## Table: formation energy, maximum atomic spin moment and degree of spin polarisation near the Fermi level of crystals that contain iron

Below are formation energy, maximum atomic spin moment and degree of spin polarisation near the Fermi level of 13 crystals that contain iron. All values come from PBEsol calculations run in SIESTA.

\begin{tabular}{lrrrr}
\hline
crystal & structure & formation energy (eV/atom) & max. spin moment of an atom (μB) & degree of spin polarisation (\%) \\
\hline
Cr3GaFe3Bi & Pm & 0.343 & 2.0 & 30 \\
MnFeCo2Ni & Fmm2 & 0.105 & 2.3 & 14 \\
FeCo8Ni & P3m1 & 0.018 & 2.3 & 55 \\
MnFe2Co & P4/mmm & 0.054 & 2.3 & 18 \\
Fe4Ni3 & Immm & -0.025 & 2.5 & 46 \\
MnFe2Co2 & Fmm2 & 0.065 & 2.5 & 5 \\
Fe5Co3 & Im-3m & -0.052 & 2.7 & 21 \\
Fe5Co2NiPt2 & P4/mmm & -0.081 & 2.8 & 55 \\
Fe2AsCl & R3m & 0.081 & 2.8 & 49 \\
FeCoNiPt & Pmm2 & -0.067 & 2.8 & 62 \\
Fe3Pd2 & I4/mmm & -0.032 & 2.8 & 45 \\
MnFeNi3Pt3 & P4mm & -0.170 & 3.5 & 26 \\
MnFe3CoPd3 & P-4m2 & 0.013 & 3.8 & 52 \\
\hline
\end{tabular}

The formation energy ranges from −0.170 eV/atom for MnFeNi3Pt3 to 0.343 eV/atom for Cr3GaFe3Bi. As a rule, though not without exceptions, a crystal with a larger maximum atomic spin moment has a lower formation energy. Fe2AsCl and Fe4Ni3 run against this: Fe2AsCl has the larger maximum atomic spin moment (2.8 μB against 2.5 μB), yet its formation energy is higher, 0.081 eV/atom against −0.025 eV/atom. The mean formation energy is −0.106 eV/atom among the 3 crystals that contain platinum and 0.057 eV/atom among the rest.